## Tellurium-doped crystals: substitution energy and maximum gap near the Fermi level

For 17 tellurium-doped crystals, we worked out the substitution energy and maximum gap near the Fermi level. The method was PBE, and the program was Quantum ESPRESSO 7.5. The table shows the values.

| crystal | crystal structure | defect | substitution energy (eV) | max. gap near the Fermi level (eV) |
|---|---|---|---|---|
| Al4GaSbAs4 | R3m | Te-doped, cell of 30 atoms | 1.019 | 0.235 |
| CdCu2GeS4 | Pmn2_1 | Te-doped, cell of 32 atoms | 0.913 | 0.241 |
| Ga2InAsP2 | I-4m2 | Te-doped, cell of 30 atoms | 0.895 | 0.405 |
| Cd4Se3S | P-43m | Te-doped, cell of 32 atoms | 0.418 | 0.516 |
| Cd6Se5S | Cm | Te-doped, cell of 36 atoms | 0.444 | 0.534 |
| Al3AsP2 | P3m1 | Te-doped, cell of 24 atoms | 1.220 | 1.094 |
| AlAs | zinc blende | Te-doped, cell of 32 atoms | 1.255 | 1.226 |
| AlP | zinc blende | Te-doped, cell of 32 atoms | 1.522 | 1.283 |
| ZnS | P6_3mc | Te-doped, cell of 48 atoms | 1.173 | 1.645 |
| Cs2ZnBr4 | Pnma | Te-doped, cell of 28 atoms | 2.522 | 1.995 |
| NaBr | rock salt | Te-doped, cell of 32 atoms | 3.294 | 2.868 |
| RbI | rock salt | Te-doped, cell of 32 atoms | 2.663 | 2.936 |
| CsBr | I4/mmm | Te-doped, −1.5% biaxial strain in the (001) plane, cell of 32 atoms | 3.191 | 3.034 |
| BaIF | P4/nmm | Te-doped, cell of 24 atoms | 2.395 | 3.047 |
| KBr | R-3m | Te-doped, −2.4% biaxial strain in the (111) plane, cell of 32 atoms | 3.298 | 3.054 |
| Li4Br3Cl | Pm-3m | Te-doped, cell of 32 atoms | 3.167 | 3.433 |
| LiI | NiAs type | Te-doped, cell of 48 atoms | 2.310 | 3.672 |

The substitution energy is highest for Te-doped KBr, at 3.298 eV. It is lowest for Te-doped Cd4Se3S, at 0.418 eV. There is a trend in the table. Crystals with a higher substitution energy tend to have a larger maximum gap near the Fermi level. An exception is Te-doped NaBr. Its substitution energy is higher than that of Te-doped LiI, at 3.294 eV against 2.310 eV. Its maximum gap near the Fermi level is smaller, though, at 2.868 eV against 3.672 eV. The same happens with Te-doped Al4GaSbAs4 and Te-doped Cd4Se3S. Te-doped Al4GaSbAs4 has a higher substitution energy than Te-doped Cd4Se3S, 1.019 eV compared with 0.418 eV. Its maximum gap near the Fermi level is smaller, though: 0.235 eV compared with 0.516 eV. The defects carry no charge. Their energies count atoms as exchanged with the pure elements.